Please find below the heat capacity at 300 K, shear modulus and maximum zone-centre phonon frequency without LO shift of 7 crystals of space group P4_2/mnm, which I calculated with PBEsol in Quantum ESPRESSO 7.5.

<table>
<tr><th>crystal</th><th>isobaric heat capacity at 300 K (J/(K·mol of atoms))</th><th>shear modulus (GPa)</th><th>max. phonon at Γ, no LO shift (cm⁻¹)</th></tr>
<tr><td>Ge</td><td>23</td><td>34.48</td><td>288</td></tr>
<tr><td>BeO</td><td>13</td><td>127.98</td><td>975</td></tr>
<tr><td>InP</td><td>23</td><td>22.23</td><td>342</td></tr>
<tr><td>AlN</td><td>15</td><td>96.45</td><td>805</td></tr>
<tr><td>CdO</td><td>21</td><td>13.39</td><td>484</td></tr>
<tr><td>GaN</td><td>18</td><td>87.49</td><td>731</td></tr>
<tr><td>MgS</td><td>22</td><td>7.97</td><td>364</td></tr>
</table>

Crystals with a higher heat capacity at 300 K tend, on the whole, to have a lower shear modulus. An exception can be seen in Ge, whose heat capacity at 300 K (23 J/(K·mol of atoms)) is higher than that of CdO (21 J/(K·mol of atoms)), while its shear modulus (34.48 GPa) is higher than that of CdO (13.39 GPa). The highest shear modulus belongs to BeO (127.98 GPa), and the lowest shear modulus to MgS (7.97 GPa).